## Minimum optical phonon frequency and mean nearest-neighbour distance across crystals that contain antimony, computed values

For 12 crystals that contain antimony we computed the minimum optical phonon frequency and mean nearest-neighbour distance with PET-MAD-S 1.6+D3(BJ) in UPET 0.3.1, and the results are collected in the table.

```
crystal      structure  min. optical phonon at Γ (cm⁻¹)  mean nearest-neighbour distance (Å)
BiSbN2F2          C2/c                            93.80                                2.074
LiSbBr2F2       Pmn2_1                           -42.36                                2.205
AuSbF4            Cmmm                          -245.21                                2.219
SbP5                Cm                            77.89                                2.276
Al2Ga2SbAs3       Amm2                            56.99                                2.472
Ga7InSb8          P3m1                            21.73                                2.653
InAlSb2          I-42d                            45.28                                2.697
AlIn2Sb3          P3m1                            33.36                                2.732
Sb4Te5Se            Cm                            26.92                                2.792
BiSb3Te4S2          Cm                            24.66                                2.879
Sb2Te2Se          C2/m                            38.95                                2.889
InBiSb4Te9          Cm                            37.08                                2.993
```

Sorted from the highest minimum optical phonon frequency to the lowest minimum optical phonon frequency, the list starts with BiSbN2F2 at 93.80 cm⁻¹ and ends with AuSbF4 at -245.21 cm⁻¹. We looked for a trend between the minimum optical phonon frequency and the mean nearest-neighbour distance here and found none worth stating. The 3 crystals that contain fluorine have a mean minimum optical phonon frequency of -64.59 cm⁻¹, the others one of 40.32 cm⁻¹. The table lists negative numbers for imaginary phonon frequencies, following the usual convention. A structure with such a frequency is not stable in this form.